Band gap and minimum optical phonon frequency for crystals of two elements

We calculated band gap and minimum optical phonon frequency for 13 crystals of two elements. The method was PBE+D4. The program was VASP. The results are listed below.

| crystal | structure | band gap (eV) | min. optical phonon at Γ (cm⁻¹) |
|---|---|---|---|
| MgI2 | CdI2 type | 3.5 | 66.4 |
| MgZn | WC type | 0.0 | 134.2 |
| SrF2 | fluorite | 6.8 | 206.6 |
| Cu2O | Pn-3m | 0.5 | 65.7 |
| GaP | wurtzite | 1.4 | 72.0 |
| GaAs | wurtzite | 0.5 | 55.0 |
| Bi2Se3 | R-3m | 0.1 | 43.5 |
| MgBr2 | CdI2 type | 4.4 | 93.2 |
| Bi2Te3 | R-3m | 0.3 | 42.3 |
| MgCl2 | CdI2 type | 5.6 | 156.0 |
| MgI2 | R-3m | 3.2 | 64.5 |
| AlN | wurtzite | 4.3 | 237.9 |
| Sb2Te3 | R-3m | 0.0 | 52.1 |

The minimum optical phonon frequency ranges from 42.3 cm⁻¹ for Bi2Te3 to 237.9 cm⁻¹ for AlN. Crystals with a larger band gap mostly have a higher minimum optical phonon frequency as well. MgI2 (R-3m) and MgZn are one exception to this. The band gap of MgI2 (R-3m) is larger (3.2 eV against 0.0 eV). Its minimum optical phonon frequency is lower (64.5 cm⁻¹ against 134.2 cm⁻¹). In MgCl2 156.0 cm⁻¹, MgBr2 93.2 cm⁻¹, MgI2 (CdI2 type) 66.4 cm⁻¹, one element goes down its group of the periodic table. The minimum optical phonon frequency decreases steadily along the series.